### Calculated mean nearest-neighbour distance and surface energy across films that contain zirconium

We compute the mean nearest-neighbour distance and surface energy of 7 films that contain zirconium with PBEsol, using the unnamed code, and collect the results in the table.

| crystal | crystal structure | film | mean nearest-neighbour distance (Å) | surface energy (J/m²) |
|---|---|---|---|---|
| ZrNi2Si2(100) | I4/mmm | 5.6 Å | 2.3261 | 2.5 |
| Zr2AlC(10-10) | P6_3/mmc | 11.4 Å | 2.3932 | 2.4 |
| ZrTiNbN3(11-20) | P3m1 | 9.3 Å | 2.0778 | 2.6 |
| Zr2Rh(101) | I4/mcm | 10.5 Å | 2.6722 | 1.9 |
| ScZrGa2Ge2(010) | Amm2 | 3.9 Å | 2.6838 | 1.4 |
| ZrO2(001) | Pnma | 19.4 Å | 1.9907 | 0.8 |
| Zr3NbC2N2(11-20) | R-3m | 8.1 Å | 2.1681 | 3.2 |

The mean nearest-neighbour distance does not follow the surface energy in any clear way here. At 3.2 J/m², the surface energy of Zr3NbC2N2(11-20) exceeds that of every other crystal here, and at 0.8 J/m², the surface energy of ZrO2(001) falls below all the rest.